## Table of band gap and mean nearest-neighbour distance for crystals that contain selenium

For each of 8 crystals that contain selenium the table gives band gap and mean nearest-neighbour distance from optB86b-vdW calculations run in VASP.

| crystal | structure | band gap (eV) | mean nearest-neighbour distance (Å) |
|---|---|---|---|
| ZrSe2 | CdI2 type | 0.176 | 2.6958 |
| TaWTeSe3 | P3m1 | 0.000 | 2.6081 |
| InSe | C2/m | 0.571 | 2.6993 |
| Cd4TeSeS2 | P4mm | 0.000 | 2.6682 |
| SrSe | rock salt | 2.154 | 3.1198 |
| Cd2TeSe | P-6m2 | 0.000 | 2.9310 |
| BaSe3 | P-42_1m | 0.988 | 2.6555 |
| HfTeSe | P3m1 | 0.000 | 2.7423 |

Here the band gap gives no clear indication of the mean nearest-neighbour distance. Mean band gap: 0.000 eV for the 4 crystals that contain tellurium, 0.972 eV for the remaining ones.